## Point defects in crystals that contain phosphorus: gap between filled and empty levels and maximum atomic spin moment

The table below lists the gap between filled and empty levels and maximum atomic spin moment of 15 point defects in crystals that contain phosphorus, as calculated with HSE06 in VASP. All calculations start from geometries that had been relaxed with r2SCAN.

```json
[
  {"crystal": "Al4GaAsP4", "crystal structure": "Cm", "defect": "Al-on-P antisite (site 2 of 4), cell of 30 atoms", "gap between filled and empty levels (eV)": 0.000, "max. spin moment of an atom (μB)": 0.2},
  {"crystal": "CuPN2", "crystal structure": "I-42d", "defect": "Ga-doped, cell of 32 atoms", "gap between filled and empty levels (eV)": 0.000, "max. spin moment of an atom (μB)": 0.2},
  {"crystal": "Na3AlP2", "crystal structure": "Ibam", "defect": "6.25% Te", "gap between filled and empty levels (eV)": 0.000, "max. spin moment of an atom (μB)": 0.0},
  {"crystal": "GaBPN", "crystal structure": "Pmn2_1", "defect": "Mn-doped, cell of 32 atoms", "gap between filled and empty levels (eV)": 0.000, "max. spin moment of an atom (μB)": 3.8},
  {"crystal": "Al4In4AsP7", "crystal structure": "P2", "defect": "Sn-doped, cell of 32 atoms", "gap between filled and empty levels (eV)": 0.000, "max. spin moment of an atom (μB)": 0.3},
  {"crystal": "In2AsP", "crystal structure": "R3m", "defect": "In-on-P antisite, cell of 28 atoms", "gap between filled and empty levels (eV)": 0.052, "max. spin moment of an atom (μB)": 0.0},
  {"crystal": "AlIn5Sb2P4", "crystal structure": "P3m1", "defect": "S-doped, cell of 36 atoms", "gap between filled and empty levels (eV)": 0.205, "max. spin moment of an atom (μB)": 0.2},
  {"crystal": "AlGaPN", "crystal structure": "Pmn2_1", "defect": "12.5% Mn", "gap between filled and empty levels (eV)": 0.556, "max. spin moment of an atom (μB)": 3.9},
  {"crystal": "K4ZnP2", "crystal structure": "R-3m", "defect": "Zn vacancy, cell of 27 atoms", "gap between filled and empty levels (eV)": 0.598, "max. spin moment of an atom (μB)": 0.0},
  {"crystal": "InP", "crystal structure": "zinc blende", "defect": "Ta-doped, cell of 32 atoms", "gap between filled and empty levels (eV)": 0.629, "max. spin moment of an atom (μB)": 1.1},
  {"crystal": "Al3As2P", "crystal structure": "Imm2", "defect": "Al vacancy (next to 3 As and 1 P), cell of 53 atoms", "gap between filled and empty levels (eV)": 0.657, "max. spin moment of an atom (μB)": 0.3},
  {"crystal": "ZnSnP2", "crystal structure": "I-42d", "defect": "Cr-doped, cell of 32 atoms", "gap between filled and empty levels (eV)": 0.720, "max. spin moment of an atom (μB)": 2.8},
  {"crystal": "Al3AsPN", "crystal structure": "Imm2", "defect": "As interstitial, cell of 31 atoms", "gap between filled and empty levels (eV)": 0.797, "max. spin moment of an atom (μB)": 0.3},
  {"crystal": "AlIn3P4", "crystal structure": "P-43m", "defect": "P interstitial, cell of 33 atoms", "gap between filled and empty levels (eV)": 0.888, "max. spin moment of an atom (μB)": 0.2},
  {"crystal": "P", "crystal structure": "–", "defect": "Si-doped, sheet, cell of 32 atoms", "gap between filled and empty levels (eV)": 1.569, "max. spin moment of an atom (μB)": 0.2}
]
```

In these data the gap between filled and empty levels shows no consistent dependence on the maximum atomic spin moment.